This table covers 12 crystals of space group Amm2 that contain oxygen. Their band gap and formation energy come from vdW-DF-cx calculations run in SIESTA 5.4.2.

| crystal | band gap (eV) | formation energy (eV/atom) |
|---|---|---|
| BaSrRu2O6 | 0.00 | -1.98 |
| NaLaPb2O6 | 0.00 | -1.73 |
| ZnSnO3 | 0.51 | -1.40 |
| ZnGeO3 | 1.48 | -1.62 |
| NbO2F | 1.75 | -2.88 |
| PbZrO3 | 2.58 | -2.71 |
| ZnSiO3 | 3.15 | -2.27 |
| NaLaZr2O6 | 3.16 | -3.48 |
| BaHf2PbO6 | 3.51 | -3.30 |
| NaLaHf2O6 | 3.54 | -3.55 |
| BaSrHf2O6 | 3.59 | -3.75 |
| BaCaHf2O6 | 3.66 | -3.68 |

Where the formation energy is higher, the band gap is usually smaller. ZnGeO3 and BaSrRu2O6 run against this tendency: ZnGeO3 has the higher formation energy (-1.62 eV/atom against -1.98 eV/atom), yet its band gap is larger, 1.48 eV against 0.00 eV.